## Density of states near the Fermi level, distance to the site's neighbours and change in volume per atom of gold-doped crystals

Below are the density of states near the Fermi level, distance to the site's neighbours and change in volume per atom of 12 gold-doped crystals. All values were calculated with PBEsol using the unnamed code.

```
crystal  crystal structure                      defect  DOS within 0.4 eV of the Fermi level (states/eV per atom)  mean distance to neighbours (Å)  change in volume (%)
NiSi                  Pmmn  Au-doped, cell of 32 atoms                                                        0.3                           2.5783                 3.090
Co5Ni4              I4/mmm  Au-doped, cell of 27 atoms                                                        1.1                           2.5324                 2.559
Cd5HgO6               C2/m  Au-doped, cell of 36 atoms                                                        0.1                           2.2741                 1.740
PdSe2                 Pa-3  Au-doped, cell of 24 atoms                                                        0.6                           2.6802                 1.682
PtSn2             fluorite  Au-doped, cell of 24 atoms                                                        0.4                           2.8571                 1.342
Ga3Pt2               P-3m1  Au-doped, cell of 30 atoms                                                        0.2                           2.7797                 0.860
PtSi                  Pnma  Au-doped, cell of 32 atoms                                                        0.3                           2.7039                 0.779
Cu4Pd                 C2/m  Au-doped, cell of 30 atoms                                                        0.3                           2.6088                 0.742
Cu3Pd           Cu3Au type  Au-doped, cell of 32 atoms                                                        0.3                           2.6094                 0.616
OsMo3                Pm-3n  Au-doped, cell of 32 atoms                                                        1.0                           2.8102                 0.463
VPt3                I4/mmm  Au-doped, cell of 32 atoms                                                        0.9                           2.7609                 0.402
In2Ag               I4/mcm  Au-doped, cell of 24 atoms                                                        0.4                           2.9056                −0.089
```

None of the other crystals reaches the change in volume per atom of Au-doped NiSi, which is 3.090 %, and none goes below that of Au-doped In2Ag, which is −0.089 %. On the whole, the distance to the site's neighbours goes down as the change in volume per atom goes up, although some crystals may not fit the trend. Compare Au-doped PtSn2 with Au-doped Cu3Pd. The change in volume per atom is larger for Au-doped PtSn2 (1.342 % against 0.616 %), but the distance to the site's neighbours of Au-doped PtSn2 is larger (2.8571 Å against 2.6094 Å). Likewise, Au-doped NiSi has a larger change in volume per atom than Au-doped Cd5HgO6 (3.090 % and 1.740 %), while its distance to the site's neighbours is larger, with 2.5783 Å for Au-doped NiSi and 2.2741 Å for Au-doped Cd5HgO6.